**Computed minimum optical phonon frequency and shear modulus in crystals that contain nickel**

All minimum optical phonon frequency and shear modulus values in the following table come from MACE-MPA-0 calculations in MACE. The table covers 15 crystals that contain nickel.

```
crystal,structure,min. optical phonon at Γ (cm⁻¹),shear modulus (GPa)
MnNi2Pt,Pmmm,106.1,81.2
Ni3Pd2Pt3,Pmmm,84.2,72.0
Ti3Ni3Si2Ge,P-6,118.6,79.0
TiNiS2,Imm2,76.5,36.6
NbNiSi,P4_2/mmc,13.0,36.9
GaNi2As,Pmc2_1,83.1,46.6
MnFeNiCu,Pmmm,176.6,76.5
NiAu2Pt,P2/m,19.7,42.5
Al2Ni7Ge2,P-6m2,47.9,56.8
Ni3RuSi3Ge,R3,111.7,66.7
Fe2Ni3Pt3,Cmmm,88.5,94.7
Ni3Pd2,Immm,104.2,61.6
FeNi2Rh,Pmm2,126.7,97.5
Ni5Si3Ge2,C2/m,69.7,37.4
Fe6CoNi5,P4/mmm,97.7,75.6
```

No crystal in the table has a shear modulus above that of FeNi2Rh (97.5 GPa) or below that of TiNiS2 (36.6 GPa). As a rule, where the minimum optical phonon frequency is higher, the shear modulus is higher too. Compare Ni3RuSi3Ge with Fe2Ni3Pt3: with minimum optical phonon frequency values of 111.7 cm⁻¹ and 88.5 cm⁻¹, the minimum optical phonon frequency of Ni3RuSi3Ge is higher. Its shear modulus, however, is lower, at 66.7 GPa against 94.7 GPa. TiNiS2 and NiAu2Pt likewise go against the trend. I get 76.5 cm⁻¹ and 19.7 cm⁻¹ for the minimum optical phonon frequency of TiNiS2 and NiAu2Pt, so TiNiS2 has the higher minimum optical phonon frequency. Its shear modulus, however, is lower: 36.6 GPa for TiNiS2 and 42.5 GPa for NiAu2Pt. Averaged over the 4 crystals that contain iron, the shear modulus is 86.1 GPa, against 56.1 GPa for the rest.